We have now completed PBEsol calculations in CP2K for 14 crystals of space group P-3m1, and the table below gives the resulting longitudinal speed of sound and band gap for each of them.

| crystal | longitudinal speed of sound (km/s) | band gap (eV) |
|---|---|---|
| AlIn2Sb3 | 3.367 | 0.0 |
| Hf2P2S | 3.832 | 0.2 |
| Al2GaInO6 | 7.751 | 2.4 |
| Bi2SbTe3 | 3.022 | 0.0 |
| CdPb2S3 | 3.760 | 0.6 |
| CsLiI2 | 2.373 | 3.2 |
| La2NbCrGe6 | 5.208 | 0.0 |
| Lu2O3 | 4.653 | 3.8 |
| Al2GaInS6 | 5.917 | 0.9 |
| Y2O3 | 6.304 | 4.1 |
| Zn2PbN2 | 4.663 | 0.0 |
| La2O3 | 5.234 | 3.7 |
| CsMo2BiO8 | 2.994 | 3.4 |
| ZrPb2O6 | 4.878 | 0.0 |

The highest longitudinal speed of sound in the table belongs to Al2GaInO6 (7.751 km/s), and the lowest to CsLiI2 (2.373 km/s). As far as this table shows, the longitudinal speed of sound and the band gap vary independently of each other. The 3 crystals that contain indium have a mean longitudinal speed of sound of 5.678 km/s, against 4.266 km/s for the remaining ones.

Not all of the crystals considered here are necessarily accessible in practice, as calculations of this kind cannot show that, and some exist only on paper.